### Calculated minimum direct gap, minimum optical phonon frequency, formation energy and density of crystals of two elements

Below are 9 crystals of two elements with their minimum direct gap, minimum optical phonon frequency, formation energy and density, as calculated using the unnamed plane-wave code with r2SCAN+D4.

| crystal | structure | minimum direct gap (eV) | min. optical phonon at Γ (cm⁻¹) | formation energy (eV/atom) | density (g/cm³) |
|---|---|---|---|---|---|
| Ga2O3 | C2/m | 3.130 | 111.67 | -2.140 | 5.98 |
| Si3N4 | P31c | 5.413 | 202.44 | -1.341 | 3.21 |
| Si3N4 | Fd-3m | 4.084 | 321.19 | -1.206 | 4.06 |
| ZnS | P6_3mc | 2.794 | 56.57 | -1.041 | 4.18 |
| AlSe | Pnnm | 1.940 | 56.55 | -0.746 | 3.35 |
| GaSe | R3m | 1.478 | 59.43 | -0.682 | 5.01 |
| Ga2Te5 | I4/m | 1.271 | 66.67 | -0.289 | 5.82 |
| Sb2Se3 | R-3m | 0.218 | 49.92 | -0.269 | 5.84 |
| Sb2Te3 | R-3m | 0.347 | 47.12 | -0.132 | 6.29 |

Minimum direct gap and minimum optical phonon frequency tend to rise together here, with some exceptions. Against the tendency, ZnS shows a larger minimum direct gap than Ga2Te5 (2.794 eV vs. 1.271 eV), while its minimum optical phonon frequency is lower (56.57 cm⁻¹ vs. 66.67 cm⁻¹). At the top of the minimum optical phonon frequency range sits Si3N4 (Fd-3m) with 321.19 cm⁻¹. At the bottom is Sb2Te3 with 47.12 cm⁻¹.